We calculated the band gaps of 15 crystals that contain scandium with LDA, using CP2K 2026.2, and list them in the table. The geometries were taken from an earlier relaxation with r2SCAN, a method different from the one used here. Unlike the other columns, the mean atomic mass is not calculated but taken from the chemical formula.

| crystal | band gap (eV) | mean atomic mass (u) |
|---|---|---|
| ScZrAl6 (Fm-3m) | 0.000 | 37.26 |
| YSc4N5 (R-3m) | 0.000 | 33.88 |
| YScV2Si4S4 (I4mm) | 0.000 | 39.69 |
| ScBC (P6_3/mmc) | 0.000 | 22.59 |
| Y4ScAs5 (I4/m) | 0.000 | 77.52 |
| Sc2BC2 (I4/mmm) | 0.000 | 24.95 |
| Sc2GeTe4 (I-4m2) | 0.150 | 96.13 |
| YSc6GaN8 (C2) | 0.227 | 33.78 |
| ScAl2InN4 (P4/mmm) | 0.260 | 33.72 |
| YSc2Al2N5 (C2/m) | 0.657 | 30.28 |
| Sc4GaIn3N8 (Pm) | 0.943 | 44.13 |
| Sc3InN4 (P2/c) | 0.989 | 38.21 |
| Sc2AlIn2N5 (C2/m) | 1.448 | 41.66 |
| Sc2O3 (Pnma) | 2.262 | 27.58 |
| YScO3 (R3c) | 4.447 | 36.37 |

Knowing the band gap of one of these crystals tells us little about its mean atomic mass. Compared with measurement, LDA usually underestimates band gaps.